Summary of Drude plasma energy and product of resistivity and mean free path for elemental crystals

The table lists the Drude plasma energy and product of resistivity and mean free path of 10 elemental crystals, calculated with PBEsol in FLEUR. The crystal structures had been relaxed beforehand with PBE.

```
crystal  structure  Drude plasma energy (eV)  resistivity × mean free path (×10⁻¹⁶ Ω m²)
Ba             fcc                      2.42                                        25.6
Ca             fcc                      4.28                                        11.8
Li             bcc                      6.71                                         9.4
W              bcc                      7.49                                         8.4
Zr             fcc                      6.57                                         5.9
Fe             bcc                      6.61                                         5.5
Tc             hcp                      8.07                                         4.9
Ir             fcc                     10.40                                         3.8
Pt             fcc                      8.52                                         3.6
V              bcc                      8.07                                         3.5
```

The product of resistivity and mean free path is largest for Ba, with 25.6 ×10⁻¹⁶ Ω m², and smallest for V, with 3.5 ×10⁻¹⁶ Ω m². The Drude plasma energy and the product of resistivity and mean free path tend to move in opposite directions, a higher Drude plasma energy usually being accompanied by a smaller product of resistivity and mean free path. The tendency does not hold for Li compared with Zr. With Drude plasma energy values of 6.71 eV and 6.57 eV, their products of resistivity and mean free path are 9.4 ×10⁻¹⁶ Ω m² and 5.9 ×10⁻¹⁶ Ω m², so the product of resistivity and mean free path of Li is larger. The tendency is also broken by W and Fe: the Drude plasma energy is higher for W (7.49 eV) than for Fe (6.61 eV), yet the product of resistivity and mean free path of W, 8.4 ×10⁻¹⁶ Ω m², is larger than the 5.5 ×10⁻¹⁶ Ω m² found for Fe.